### Crystals of space group P-4m2: minimum optical phonon frequency, mean nearest-neighbour distance and maximum zone-centre phonon frequency without LO shift

Below are minimum optical phonon frequency, mean nearest-neighbour distance and maximum zone-centre phonon frequency without LO shift for 10 crystals of space group P-4m2. All values come from SevenNet-0 calculations run in SevenNet.

| crystal | min. optical phonon at Γ (cm⁻¹) | mean nearest-neighbour distance (Å) | max. phonon at Γ, no LO shift (cm⁻¹) |
|---|---|---|---|
| NbSiC2 | 197.5 | 1.96 | 690 |
| ScNbO4 | −113.2 | 2.05 | 625 |
| YTaN2F2 | −107.3 | 2.10 | 604 |
| CsVCuN2 | −110.2 | 2.18 | 370 |
| Al3CuAs2Se2 | 56.1 | 2.45 | 359 |
| La2Ti3AuSi4 | 60.3 | 2.69 | 354 |
| Ti2Al2NiCu2Pt | −36.9 | 2.60 | 274 |
| MgZnTe2 | 54.3 | 2.72 | 262 |
| Fe2Co3Cu3 | 98.0 | 2.45 | 216 |
| Ge3Sn | 39.6 | 2.58 | 198 |

At 2.72 Å, the mean nearest-neighbour distance of MgZnTe2 is the largest in the table. At 1.96 Å, that of NbSiC2 is the smallest. A larger mean nearest-neighbour distance tends to come with a lower maximum zone-centre phonon frequency without LO shift. Compare La2Ti3AuSi4 and Fe2Co3Cu3. With 2.69 Å, the mean nearest-neighbour distance of La2Ti3AuSi4 is larger than the 2.45 Å of Fe2Co3Cu3, yet its maximum zone-centre phonon frequency without LO shift, 354 cm⁻¹, is higher than 216 cm⁻¹.

Any negative value among the phonon frequencies marks an imaginary mode, which indicates that the structure is not stable in this arrangement.